Unnamed-code calculations with r2SCAN gave the maximum atomic spin moments of the 14 crystals that contain tin in the table. Structures were relaxed beforehand with PBE. Unlike the other columns, the mean atomic mass is fixed by the formula alone.

| crystal | mean atomic mass (u) | max. spin moment of an atom (μB) |
|---|---|---|
| ZnCuSn2O6 (R3) | 46 | 0.7 |
| Sr2RuSnO6 (I4/m) | 49 | 1.2 |
| La2NiSnO6 (P2_1/c) | 55 | 1.7 |
| Co4GeSn (P-6m2) | 71 | 1.7 |
| Co3Ag3Sn2 (R-3m) | 92 | 1.9 |
| Mn3SnC (R-3m) | 59 | 2.6 |
| Fe7Sn4 (P-6m2) | 79 | 2.8 |
| Mn5FeSn2 (Amm2) | 71 | 3.1 |
| Mn3Fe3Sn2 (P-6m2) | 71 | 3.1 |
| FeSnBi2O6 (Cm) | 69 | 3.4 |
| CrSn2 (P6_422) | 96 | 3.8 |
| MnSnBi2O6 (Cm) | 69 | 3.9 |
| MnSn3Te4 (Pm-3m) | 115 | 4.6 |
| Eu4HgSnS6 (P-3m1) | 93 | 6.8 |

In this table, a larger maximum atomic spin moment usually comes with a higher mean atomic mass. An exception: MnSnBi2O6 has a larger maximum atomic spin moment than Co3Ag3Sn2 (3.9 μB against 1.9 μB), yet its mean atomic mass is lower (69 u against 92 u). The maximum atomic spin moment is largest for Eu4HgSnS6 (6.8 μB) and smallest for ZnCuSn2O6 (0.7 μB).